Results for crystals that contain zinc: formation energy and band gap

We calculate formation energy and band gap for 15 crystals that contain zinc with PBE, running SIESTA, and list the results below.

| crystal | formation energy (eV/atom) | band gap (eV) |
|---|---|---|
| Zn4Se3O (Amm2) | −0.7360 | 0.00 |
| CaZn5 (P6/mmm) | −0.2523 | 0.00 |
| MnZnSe2 (R3m) | −0.5446 | 0.45 |
| ZnIn2GeO6 (P-6m2) | −1.3988 | 0.00 |
| Zn2PHO5 (P-1) | −1.7837 | 3.44 |
| ZnPt3 (Cu3Au type) | −0.3525 | 0.00 |
| MgZnO2 (F-43m) | −2.0348 | 1.78 |
| ZnAl3FeNi3 (P4mm) | −0.4923 | 0.00 |
| Zn3Ge (I4/mmm) | 0.1266 | 0.00 |
| ZnGe3O4 (Cmmm) | −0.8554 | 0.00 |
| Zn4SnO5 (R3m) | −1.3014 | 0.00 |
| HgZnTe2 (P3m1) | −0.2556 | 0.00 |
| Mg5Zn5AgAu (Pm) | −0.0062 | 0.00 |
| ZnGeO3 (R3c) | −1.4632 | 1.14 |
| MgZn2Au (Heusler) | −0.2216 | 0.00 |

We see a general tendency for a higher formation energy to go with a smaller band gap. MnZnSe2 and ZnIn2GeO6 do not fit the tendency. With the higher formation energy (−0.5446 eV/atom against −1.3988 eV/atom), MnZnSe2 still has the larger band gap (0.45 eV against 0.00 eV). Among these crystals, Zn3Ge shows the highest formation energy (0.1266 eV/atom), while MgZnO2 shows the lowest (−2.0348 eV/atom).